Point defects in crystals that contain strontium: gap between filled and empty levels and maximum atomic spin moment

Given: the gap between filled and empty levels and maximum atomic spin moment of 9 point defects in crystals that contain strontium, as calculated with r2SCAN in the unnamed code. Before these calculations, the crystal structures were relaxed with PBE.

<table>
<tr><th>crystal</th><th>crystal structure</th><th>defect</th><th>gap between filled and empty levels (eV)</th><th>max. spin moment of an atom (μB)</th></tr>
<tr><td>SrFe2P4O14</td><td>P-1</td><td>Fe-on-P antisite (site 2 of 2), cell of 42 atoms</td><td>0.94</td><td>4.0</td></tr>
<tr><td>SrMn2O4</td><td>I4_1/a</td><td>Sr vacancy, cell of 27 atoms</td><td>1.02</td><td>3.1</td></tr>
<tr><td>Sr2VGaO6</td><td>Fm-3m</td><td>Cl-doped, cell of 40 atoms</td><td>0.53</td><td>0.8</td></tr>
<tr><td>Ba2Sr2RuMoO8</td><td>Amm2</td><td>Ba vacancy (site 1 of 2), cell of 27 atoms</td><td>0.03</td><td>0.7</td></tr>
<tr><td>Ba2SrHf3O9</td><td>Cmmm</td><td>N-doped, cell of 30 atoms</td><td>1.36</td><td>0.7</td></tr>
<tr><td>Sr2ScVO6</td><td>I4/m</td><td>Sc-on-Sr antisite, cell of 30 atoms</td><td>0.00</td><td>0.6</td></tr>
<tr><td>SrMoO4</td><td>I4_1/a</td><td>Sr vacancy, cell of 23 atoms</td><td>0.00</td><td>0.4</td></tr>
<tr><td>BaSrCa2N2Cl2</td><td>R3m</td><td>Se-doped, cell of 32 atoms</td><td>0.00</td><td>0.3</td></tr>
<tr><td>Ba2SrTi3O9</td><td>Pmm2</td><td>O vacancy (site 1 of 6), cell of 29 atoms</td><td>0.00</td><td>0.2</td></tr>
</table>

Where the maximum atomic spin moment is larger, the gap between filled and empty levels tends to be larger as well. The Fe-on-P antisite in SrFe2P4O14 and N-doped Ba2SrHf3O9 go against it. Although the maximum atomic spin moment of the Fe-on-P antisite in SrFe2P4O14 (4.0 μB) is larger than that of N-doped Ba2SrHf3O9 (0.7 μB), its gap between filled and empty levels (0.94 eV) is smaller than the 1.36 eV of N-doped Ba2SrHf3O9. The maximum atomic spin moment ranges from 0.2 μB for the O vacancy in Ba2SrTi3O9 to 4.0 μB for the Fe-on-P antisite in SrFe2P4O14. Those that contain barium, 4 in all, average 0.5 μB in maximum atomic spin moment. The remaining crystals average 1.8 μB.